For 15 crystals of space group C2/m that contain lead, the formation energy, band gap and volume per atom were calculated with r2SCAN using VASP. The results are collected in the following table.

```
crystal,formation energy (eV/atom),band gap (eV),volume per atom (Å³)
SiGePb2,0.2785,0.00,30.668
Ba3Ge7Pb2,-0.2555,0.00,27.514
Cd4PbTe5,-0.4250,0.00,29.334
Zn2Pb3Te4Se,-0.4279,0.53,32.290
ZnCdPb10Te12,-0.4526,0.46,33.486
SnPb5Te6,-0.4674,0.79,34.496
CdPb3Te4,-0.4745,0.59,33.143
Pb3TeSe2,-0.6138,0.78,31.242
Pb4TeSe2S,-0.6180,0.79,30.004
Cd2Pb3Se5,-0.6492,0.75,26.936
Cd4PbSe5,-0.6568,0.50,24.182
Pb5Se3S2,-0.6750,0.68,28.314
Pb2TeO5,-1.1801,1.98,17.572
TaFePb2O6,-2.0449,1.25,12.788
ScTaPb2O6,-2.6287,2.80,13.421
```

A comparison of group means shows that the 3 crystals that contain oxygen average 2.01 eV in band gap, and the others 0.49 eV. The band gap and the formation energy show a broad tendency to run in opposite directions. Crystals with a larger band gap mostly have a lower formation energy.

A counterexample is provided by SnPb5Te6 and Cd4PbSe5. The former has the larger band gap, 0.79 eV as opposed to 0.50 eV, but the higher formation energy, -0.4674 eV/atom as opposed to -0.6568 eV/atom. Pb4TeSe2S and Pb5Se3S2 also depart from the tendency. The band gap of Pb4TeSe2S is larger (0.79 eV compared with 0.68 eV), but its formation energy is higher, at -0.6180 eV/atom against -0.6750 eV/atom for Pb5Se3S2.

Calculations of this kind do not show whether all of these crystals can be made. Some of them exist only on paper.